### Calculated elastic constant C33, elastic constant C13 and formation energy of crystals that contain tin

MACE calculations with MACE-MPA-0 gave the elastic constant C33, elastic constant C13 and formation energy of the 16 crystals that contain tin in the table. The mean atomic mass follows directly from each formula and is not an output of the calculations.

| crystal | structure | C33 (GPa) | C13 (GPa) | formation energy (eV/atom) | mean atomic mass (u) |
|---|---|---|---|---|---|
| SiSn | wurtzite | 117.7 | 43 | 0.14 | 73.4 |
| Si20Sn3C | P3m1 | 136.8 | 42 | 0.12 | 38.7 |
| Ge5Sn2Pb3 | I-4m2 | 47.5 | 29 | 0.17 | 122.2 |
| InNiSn | I4/mmm | 152.2 | 42 | −0.10 | 97.4 |
| Zr10AlSnPb6 | P-31m | 172.1 | 60 | −0.35 | 127.8 |
| HgSn3Se4 | R-3m | 62.1 | 41 | −0.36 | 109.1 |
| TiSnPb2O6 | P4/mmm | 259.2 | 106 | −1.97 | 67.7 |
| MnSnSbN | P3m1 | 62.3 | 38 | 0.24 | 77.4 |
| Li9Sn4 | P6_3/mmc | 79.7 | 4 | −0.38 | 41.3 |
| Co2Cu3AgSn2 | R3m | 210.6 | 74 | 0.19 | 81.7 |
| Ag3Au3Sn2 | P-6m2 | 95.6 | 68 | −0.06 | 144.0 |
| InAuPdSn | P3m1 | 152.0 | 58 | −0.36 | 134.2 |
| SnS2 | I-42d | 25.8 | 13 | −0.32 | 60.9 |
| Ba3TiSn2O9 | P4/mmm | 260.8 | 85 | −2.62 | 56.1 |
| YTaNi2Sn2 | R3m | 170.2 | 79 | −0.41 | 104.1 |
| Cs2SiSnO4 | P-3m1 | 146.6 | 20 | −1.24 | 59.6 |

On the whole, the elastic constant C33 is higher for crystals whose elastic constant C13 is higher. An exception: Ag3Au3Sn2 has a higher elastic constant C13 than InNiSn (68 GPa against 42 GPa), yet its elastic constant C33 is lower (95.6 GPa against 152.2 GPa). The same deviation occurs for Ge5Sn2Pb3 and Li9Sn4. With 29 GPa against 4 GPa, Ge5Sn2Pb3 has the higher elastic constant C13, yet its elastic constant C33 of 47.5 GPa is lower than the 79.7 GPa of Li9Sn4. If the table is split, the 3 crystals that contain oxygen come to a mean elastic constant C33 of 222.2 GPa, the rest to 114.2 GPa.